Calculations with PBEsol in Quantum ESPRESSO gave the density and density of states near the Fermi level of 11 crystals that contain oxygen. The table below shows the results. The mean atomic mass is not a calculated result. It follows from the chemical formula.

```
crystal    structure  mean atomic mass (u)  density (g/cm³)  DOS within 0.2 eV of the Fermi level (states/eV per atom)
Ti2O3            R3m                    29              4.4                                                       0.61
BaO2        fluorite                    56              4.9                                                       2.95
SrCaMn2O5       Pmmm                    35              5.0                                                       0.12
AgO2          rutile                    47              5.6                                                       0.37
BaCaNb2O6     P4/mmm                    46              5.8                                                       0.25
BaZr3O6       P4/mmm                    51              6.1                                                       0.53
Ti4In2CO       P-3m1                    56              6.5                                                       0.55
SrHfTi2O6     P4/mmm                    46              6.7                                                       0.45
TiVPb2O6      P4/mmm                    61              8.6                                                       0.25
AlHgO2          R-3m                    65              9.3                                                       0.38
PtO2          rutile                    76             11.6                                                       0.49
```

The density of states near the Fermi level does not follow the density in any clear way here. The table holds 3 crystals that contain barium. The mean density of states near the Fermi level is 1.24 states/eV per atom for these and 0.40 states/eV per atom for the rest.

Calculations of this kind do not show whether all of these crystals can be made. Some of them exist only on paper.